Minimum direct gap and lattice parameter a of crystals of space group P3m1: Calculated Values

The minimum direct gap and lattice parameter a of 10 crystals of space group P3m1 were computed in ABINIT 10.8.3 at the AM05 level and are listed here. The mean atomic mass column is derived from each formula rather than computed.

| crystal | minimum direct gap (eV) | a (Å) | mean atomic mass (u) |
|---|---|---|---|
| AlInBN3 | 1.075 | 3.07 | 32 |
| InBSbP | 0.507 | 3.88 | 70 |
| Mg2TeSe | 1.808 | 4.41 | 64 |
| GaBSbP | 0.856 | 3.74 | 58 |
| ScAlBN3 | 2.708 | 3.04 | 21 |
| AlBSbP | 1.144 | 3.75 | 48 |
| HfSiC2 | 1.323 | 3.36 | 58 |
| AlGaBN3 | 3.351 | 2.96 | 25 |
| YAlBN3 | 2.176 | 3.13 | 28 |
| GaAlN2 | 2.850 | 3.15 | 31 |

The largest lattice parameter a in the table belongs to Mg2TeSe, at 4.41 Å, and the smallest to AlGaBN3, at 2.96 Å. Where the mean atomic mass is higher, the lattice parameter a is usually larger too. HfSiC2 and AlBSbP run against this tendency: HfSiC2 has the higher mean atomic mass (58 u against 48 u), yet its lattice parameter a is smaller, 3.36 Å against 3.75 Å. For the rest of the table the mean lattice parameter a is 3.83 Å, compared with 3.07 Å for the 5 crystals that contain nitrogen. In the series AlBSbP 3.75 Å, GaBSbP 3.74 Å, InBSbP 3.88 Å, one element moves down a group, but the lattice parameter a does not change in one direction.